Below are 8 crystals that contain gallium with their density and minimum direct gap, all computed with vdW-DF3-opt1 using Quantum ESPRESSO 7.5.

| crystal | density (g/cm³) | minimum direct gap (eV) |
|---|---|---|
| GaAlP2 (I-42d) | 3.2 | 1.6 |
| Ga2TeSeS (Cc) | 4.7 | 1.7 |
| GaInAsP (Pmc2_1) | 5.0 | 0.3 |
| GaSe (R3m) | 5.1 | 0.7 |
| GaAs (zinc blende) | 5.3 | 0.4 |
| ScGaIn2O6 (P-6m2) | 6.0 | 1.9 |
| GaN (NiAs type) | 7.1 | 1.5 |
| Al3GaOs2 (C2) | 10.5 | 0.9 |

The highest density belongs to Al3GaOs2, at 10.5 g/cm³, and the lowest density to GaAlP2, at 3.2 g/cm³. No pattern connecting minimum direct gap and density emerges from this table.